# Crystals that contain iron: formation energy, net spin moment per atom and volume per atom

Below you'll find the formation energy, net spin moment per atom and volume per atom of 18 crystals that contain iron. Everything was calculated in VASP at the PBE level. The mean atomic mass is fixed by the formula alone and isn't an output of the calculations.

```
crystal,mean atomic mass (u),formation energy (eV/atom),net moment per atom (μB),volume per atom (Å³)
Fe5Ni3Pt2 (R-3m),84.5,0.027,1.74,12.8
LuV2Fe10 (Immm),64.3,-0.087,1.27,12.7
Mn4Fe11Mo2C5 (C2/m),49.4,0.033,1.10,10.1
Y3Fe4Co9B2 (P6/mmm),57.9,-0.264,1.00,13.1
Fe2CoNi5Pt8 (I-42m),126.5,-0.116,0.81,13.6
AlFeNiAg (F-43m),62.3,-0.006,0.79,13.8
Ca8Fe3Rh2 (Pm-3m),53.4,0.294,0.64,27.1
Sc2GaFe3 (P6_3/mmc),54.5,-0.356,0.63,14.7
Zr2Hf2Cr3Fe5 (P6_3/mmc),81.2,-0.211,0.63,14.5
LaFe6Co6B6 (R-3m),47.0,-0.285,0.58,10.2
FePd3Pb2Sb2 (Cmc2_1),129.1,-0.135,0.33,21.1
Y3FeAs3 (Cmce),78.2,-1.131,0.29,22.6
FeCuB (Fdd2),43.4,-0.008,0.21,10.0
MnFeAs (P4/nmm),61.9,-0.191,0.00,13.5
Hf2Fe3Si2P2 (Cmce),71.4,-0.751,0.00,13.1
Al5FeNi (Amm2),35.6,-0.381,0.00,14.0
Fe3Cu7Sn3 (P6_3),74.5,0.130,0.00,14.4
MnFe3 (C2/m),55.6,0.050,0.00,10.9
```

Sorting by formation energy doesn't put net spin moment per atom in any recognisable order here.